Calculated values: net spin moments per atom of crystals of two elements

Calculations with rSCAN in Quantum ESPRESSO 7.5 supplied the net spin moments per atom of the 15 crystals of two elements shown in the table. Before these calculations, the structures had been relaxed using PBEsol. The mean atomic mass is not a calculated result but follows directly from the chemical formula.

\begin{tabular}{lrrr}
\hline
crystal & structure & mean atomic mass (u) & net moment per atom (μB) \\
\hline
CoF2 & rutile & 32 & 0.00 \\
FeF3 & R-3c & 28 & 0.00 \\
MnB2 & P6/mmm & 26 & 0.00 \\
FeP & Pnma & 43 & 0.00 \\
CoSi & CsCl type & 44 & 0.44 \\
NiO & rock salt & 37 & 1.00 \\
Co2Ir & CdI2 type & 103 & 1.48 \\
CoO & rock salt & 37 & 1.50 \\
FeAg & P4/mmm & 82 & 1.54 \\
FePd & CsCl type & 81 & 1.84 \\
FePt & CsCl type & 125 & 1.86 \\
MnFe3 & P4/mmm & 56 & 2.18 \\
MnFe & CsCl type & 55 & 2.32 \\
FeCo & CsCl type & 57 & 2.43 \\
MnCo & P4/mmm & 57 & 2.54 \\
\hline
\end{tabular}

A higher mean atomic mass tends to go with a larger net spin moment per atom, although not in every case. Co2Ir has a higher mean atomic mass than MnFe (103 u against 55 u), yet its net spin moment per atom is smaller, at 1.48 μB against 2.32 μB.